Computed change in volume per atom and distance to the site's neighbours across a set of point defects in crystals that contain antimony

Using CP2K, the change in volume per atom and distance to the site's neighbours of the 14 point defects in crystals that contain antimony collected in this table were computed with PBEsol.

| crystal | crystal structure | defect | change in volume (%) | mean distance to neighbours (Å) |
|---|---|---|---|---|
| KSb | P2_1/c | Sr-doped, cell of 32 atoms | -1.036 | 3.689 |
| CaSb2 | Cmcm | Ge-doped, cell of 24 atoms | -1.010 | 3.069 |
| TaNbSb2 | Imm2 | 11.1% W | -0.381 | 2.781 |
| Al4Sb3P | Cm | 16.7% Te | 0.200 | 2.758 |
| TaNb3Sb2As2 | Pmm2 | 16.7% W | -1.101 | 2.748 |
| Ga3InSb4 | P-43m | Ge-doped, cell of 32 atoms | -0.371 | 2.735 |
| ZnSnSb2 | I-42d | Al-doped, cell of 40 atoms | -1.562 | 2.703 |
| GaIn4SbP4 | R3m | Se-doped, cell of 30 atoms | 1.827 | 2.700 |
| GaBSb2 | R3m | 14.3% Ge | 0.391 | 2.639 |
| NbFeSb | half-Heusler | Pb-doped, cell of 24 atoms | 0.944 | 2.633 |
| GaSb | zinc blende | Zn-doped, cell of 32 atoms | -0.581 | 2.625 |
| AlInSbAs | P3m1 | Zn-doped, cell of 36 atoms | -0.738 | 2.590 |
| AlNi2AuSb2 | R3m | Sn-doped, cell of 24 atoms | -0.103 | 2.574 |
| In4SbAs2N | Pmm2 | 25% C | -6.950 | 2.203 |

With 1.827 %, Se-doped GaIn4SbP4 shows the largest change in volume per atom in the table, while the smallest change in volume per atom, -6.950 %, belongs to In4SbAs2N with 25% C. Comparing the change in volume per atom with the distance to the site's neighbours across the table reveals no systematic trend. Averaged over the 3 entries that contain arsenic, the change in volume per atom is -2.930 %, whereas the remaining crystals average -0.153 %.